Calculated with r2SCAN in VASP, the effective electron mass and band gap of 11 crystals that contain oxygen are collected in the table below.

| crystal | structure | electron mass (mₑ) | band gap (eV) |
|---|---|---|---|
| ZnAlNO | Pmc2_1 | 0.275 | 2.496 |
| ZrGe2SnO6 | P4/mmm | 0.307 | 1.669 |
| SnO2 | Fddd | 0.375 | 2.659 |
| Sr2HfPbO6 | I4/m | 0.406 | 2.914 |
| Cs2K3NaTeO2 | P-4m2 | 0.420 | 0.403 |
| LaAuO2 | Pnnm | 0.425 | 2.627 |
| YBO3 | cubic perovskite | 0.460 | 3.303 |
| HgSO4 | F-43m | 0.483 | 2.270 |
| GaBO3 | R-3c | 0.567 | 4.986 |
| BaSrScTaO6 | F-43m | 0.580 | 3.626 |
| HfGeO4 | Amm2 | 0.657 | 5.051 |

Band gap ranges from 0.403 eV for Cs2K3NaTeO2 to 5.051 eV for HfGeO4. Crystals with a larger effective electron mass mostly have a larger band gap as well. HgSO4 and Sr2HfPbO6 go against this tendency. The effective electron mass of HgSO4 is larger (0.483 mₑ against 0.406 mₑ), but its band gap is smaller (2.270 eV against 2.914 eV). Close in effective electron mass (0.420 mₑ and 0.425 mₑ), Cs2K3NaTeO2 and LaAuO2 are clearly apart in band gap (0.403 eV and 2.627 eV).